Calculated band gaps for crystals of space group C2/m that contain phosphorus

The table below lists the band gaps of 8 crystals of space group C2/m that contain phosphorus, which I calculated with PBE in VASP. The mean atomic mass in the table is not a calculated result. It follows directly from the chemical formula.

| crystal | mean atomic mass (u) | band gap (eV) |
|---|---|---|
| Li2P3 | 21.36 | 0.87 |
| BaZrFe4P4 | 57.58 | 0.00 |
| GaInP2 | 61.62 | 0.00 |
| CaTaPd4P4 | 77.06 | 0.00 |
| Sr2LaTaP4 | 77.37 | 0.00 |
| Bi4PClO4 | 96.63 | 0.46 |
| Bi4PBrO4 | 101.08 | 0.42 |
| Bi4PIO4 | 105.78 | 0.44 |

Band gap and mean atomic mass do not appear to be related in any obvious way here. The band gap does not move consistently in Bi4PClO4 0.46 eV, Bi4PBrO4 0.42 eV, Bi4PIO4 0.44 eV, even though one element is simply exchanged for the element below it in the same group.

I cannot judge from these calculations whether each of these crystals can be made. Some exist only as calculated structures on paper.